Crystals that contain carbon: net spin moments per atom

The table below lists net spin moments per atom for 6 crystals that contain carbon. These are calculated values, obtained with RPBE using SIESTA 5.4.2. All structures used here come from an earlier relaxation with PBE. The mean atomic mass is listed for reference. It is fixed by the formula rather than computed.

```
crystal   structure  mean atomic mass (u)  net moment per atom (μB)
SrCo2CO        Fmmm                  46.7                      0.03
Fe4C          Pm-3m                  47.1                      1.67
BaCo2CO        Fmmm                  56.6                      0.01
Co2PbCO        Fmmm                  70.6                      0.05
Fe8CN         Fm-3m                  47.3                      1.99
FeNiC2O6        R-3                  23.5                      0.60
```

- The net spin moment per atom does not say much about the mean atomic mass here. The two do not follow any clear pattern.
- Looking at the net spin moment per atom, the range runs from 0.01 μB for BaCo2CO up to 1.99 μB for Fe8CN.
- Averaged over the 3 entries that contain iron, the net spin moment per atom is 1.42 μB, compared with 0.03 μB for the remaining ones.